# The maximum zone-centre phonon frequency without LO shift, volume per atom and minimum optical phonon frequency of crystals that contain oxygen

The table below holds the maximum zone-centre phonon frequency without LO shift, volume per atom and minimum optical phonon frequency of 11 crystals that contain oxygen. All values were calculated with PET-OMat-S in UPET 0.3.1.

| crystal | structure | max. phonon at Γ, no LO shift (cm⁻¹) | volume per atom (Å³) | min. optical phonon at Γ (cm⁻¹) |
|---|---|---|---|---|
| Y2MnAlO6 | R-3 | 667.42 | 11.0 | -512.7 |
| MgMnO3 | I4/mcm | 790.13 | 9.9 | -280.3 |
| Ba2TaInO6 | P4/mmm | 722.22 | 14.9 | -159.9 |
| Hf2NbGeO8 | Pmm2 | 688.39 | 11.2 | -96.4 |
| SnSO | P4/nmm | 589.55 | 16.5 | -95.3 |
| InOF | Fddd | 571.60 | 13.2 | -25.1 |
| CaTiO3 | R3m | 617.07 | 12.0 | 41.5 |
| TiTaNb2O8 | Cm | 851.87 | 13.6 | 102.2 |
| ZrSiO4 | Cmmm | 815.83 | 10.5 | 140.1 |
| CaIr2O6 | P-31m | 618.04 | 13.3 | 156.6 |
| LiGaO2 | R-3m | 559.14 | 9.2 | 177.1 |

The volume per atom ranges from 9.2 Å³ for LiGaO2 to 16.5 Å³ for SnSO. The volume per atom does not follow the minimum optical phonon frequency in any clear way here. The minimum optical phonon frequency hardly separates Hf2NbGeO8 from SnSO, at -96.4 cm⁻¹ and -95.3 cm⁻¹, while the volume per atom does, at 11.2 Å³ and 16.5 Å³.

In the table below, negative frequencies denote imaginary modes, which show that the structure is not stable in this form.